The table below lists the maximum shift of a host atom, defect formation energy and outward shift of the neighbours of 12 silicon vacancies in crystals that contain tin, calculated with MACE-MPA-0 in MACE.

| crystal | crystal structure | defect | max. shift of a host atom (Å) | defect formation energy (eV) | mean outward shift of neighbours (Å) |
|---|---|---|---|---|---|
| Si2GeSnO8 | Cmm2 | Si vacancy (site 2 of 2), cell of 23 atoms | 0.20 | 13.068 | 0.1 |
| SnGeSiC | P3m1 | Si vacancy (next to 1 C), cell of 31 atoms | 0.41 | 1.904 | 0.1 |
| Si4GeSnC4 | R3m | Si vacancy (site 3 of 4), cell of 29 atoms | 2.93 | -0.830 | 0.0 |
| SnSiO4 | I4_1/amd | Si vacancy, cell of 35 atoms | 0.12 | 13.459 | 0.0 |
| Si2GeSn | P-6m2 | Si vacancy (next to 4 Si), cell of 31 atoms | 0.28 | 2.729 | -0.2 |
| SiGeSn | P3m1 | Si vacancy (next to 3 Ge and 1 Sn), cell of 23 atoms | 0.59 | 1.422 | -0.2 |
| Si2Ge3Sn | P3m1 | Si vacancy (site 2 of 2), cell of 23 atoms | 0.35 | 1.717 | -0.2 |
| Si5Ge6Sn | Pmm2 | Si vacancy (site 3 of 3), cell of 23 atoms | 0.36 | 2.116 | -0.2 |
| Si14SnC | P-42m | Si vacancy (site 5 of 5), cell of 31 atoms | 0.41 | 1.347 | -0.3 |
| Si3Ge5Sn2 | R3m | Si vacancy (site 1 of 3), cell of 29 atoms | 2.05 | 0.142 | -0.5 |
| Si8Ge3Sn | Cm | Si vacancy (site 5 of 8), cell of 23 atoms | 2.09 | 1.372 | -0.6 |
| Si5Ge4Sn | Imm2 | Si vacancy (site 4 of 5), cell of 49 atoms | 2.39 | 0.783 | -0.6 |

The maximum shift of a host atom ranges from 0.12 Å for the Si vacancy in SnSiO4 to 2.93 Å for the Si vacancy in Si4GeSnC4. As a rule, the maximum shift of a host atom tends to be smaller where the defect formation energy is higher. Compare the Si vacancy in SiGeSn and the Si vacancy in Si14SnC: the Si vacancy in SiGeSn has a higher defect formation energy, 1.422 eV against 1.347 eV, and still its maximum shift of a host atom of 0.59 Å is larger than the 0.41 Å of the Si vacancy in Si14SnC. The Si vacancy in Si14SnC and the Si vacancy in Si8Ge3Sn have nearly the same defect formation energy (1.347 eV and 1.372 eV), but clearly different maximum shift of a host atom: 0.41 Å against 2.09 Å. The defects are neutral, and their energies are for atoms exchanged with the pure elements.